For 7 films with (11-20) faces, we calculated the band gap and ionisation energy with PBE+D3 as implemented in SIESTA. The calculations used structures that had previously been relaxed with PBE.

```
crystal	crystal structure	film	band gap (eV)	ionisation energy (eV)
Al3As2P(11-20)	P3m1	4.0 Å	2.102	5.6
Na6BiSb(11-20)	P-6m2	10.9 Å	0.365	3.0
NaGeN(11-20)	P6_3mc	6.2 Å	0.864	3.0
AlCuNCl(11-20)	P3m1	8.1 Å	1.306	5.1
Cs3HBr2(11-20)	P-6m2	7.3 Å	2.718	3.1
NaLaSeO(11-20)	R3m	16.0 Å	1.855	3.6
Zn2TeS(11-20)	R3m	4.1 Å	3.097	5.7
```

A mean ionisation energy of 3.2 eV is found for the 3 crystals that contain sodium, while the other crystals average 4.9 eV. Crystals with a higher ionisation energy tend to have a larger band gap as well. The tendency does not hold for AlCuNCl(11-20) and Cs3HBr2(11-20). Although AlCuNCl(11-20) has a higher ionisation energy, 5.1 eV compared with 3.1 eV, its band gap of 1.306 eV is smaller than the 2.718 eV of Cs3HBr2(11-20).